## Table of mean nearest-neighbour distance and density of states near the Fermi level for films that contain silicon

We calculated the mean nearest-neighbour distance and density of states near the Fermi level of 9 films that contain silicon with r2SCAN in the unnamed plane-wave code. The table reports the results.

| crystal | crystal structure | film | mean nearest-neighbour distance (Å) | DOS within 0.2 eV of the Fermi level (states/eV per atom) |
|---|---|---|---|---|
| Al2Ni9Si16(311) | – | 15 Å, Al at the surface | 2.284 | 0.30 |
| Ni9Si16Ge2(311) | – | 15 Å, Ge at the surface | 2.290 | 0.18 |
| Ni9Si16Sn2(311) | – | 15 Å, Sn at the surface | 2.292 | 0.18 |
| NiSi2(311) | fluorite | 19.5 Å | 2.296 | 0.23 |
| PtSi(110) | Pnma | 9.1 Å | 2.368 | 0.30 |
| TiSi(110) | Pnma | 4.7 Å | 2.460 | 0.79 |
| ThOsSi3(100) | I4mm | 6.3 Å | 2.500 | 0.33 |
| ThAu2Si2(100) | I4/mmm | 8.6 Å | 2.609 | 0.46 |
| BaPtSi3(100) | I4mm | 6.6 Å | 2.623 | 0.49 |

On the whole, the crystals with the larger mean nearest-neighbour distance are also those with the higher density of states near the Fermi level. One exception is Ni9Si16Sn2(311). Its mean nearest-neighbour distance of 2.292 Å exceeds the 2.284 Å of Al2Ni9Si16(311), but its density of states near the Fermi level (0.18 states/eV per atom) is lower than that of Al2Ni9Si16(311) (0.30 states/eV per atom). Of all crystals in the table, BaPtSi3(100) has the largest mean nearest-neighbour distance, at 2.623 Å. The smallest mean nearest-neighbour distance belongs to Al2Ni9Si16(311), at 2.284 Å.